# Formation energy and effective electron mass of crystals of space group P-1

PBE calculations with VASP 6.6.1 were performed for 13 crystals of space group P-1, and the resulting formation energy and effective electron mass are given in the table.

```
crystal,formation energy (eV/atom),electron mass (mₑ)
Li2BiAsF12,-2.2678,2.01
Cs2Na2SiO4,-2.0005,0.42
ScAlBr2Cl4,-1.6087,1.18
Na4SnO4,-1.5678,0.38
SiGeS4O12,-1.3754,0.93
Na4SeO5,-1.3179,0.50
Sc2Al3GaN6,-1.1336,0.32
BiSbAs2O10,-1.0743,0.66
YAl10InN12,-1.0055,0.52
ScInN2,-0.7540,0.16
RbSb2S4,-0.5163,0.78
TeSe3O12,-0.2789,0.71
Rb3AgAu2C6N6,-0.1266,0.81
```

For the crystals considered here, formation energy and effective electron mass vary largely independently of each other. The 3 crystals that contain sodium show a mean formation energy of -1.6287 eV/atom, compared with -1.0141 eV/atom for the remaining ones. Among the crystals listed, Rb3AgAu2C6N6 exhibits the highest formation energy, at -0.1266 eV/atom, while Li2BiAsF12 exhibits the lowest, at -2.2678 eV/atom.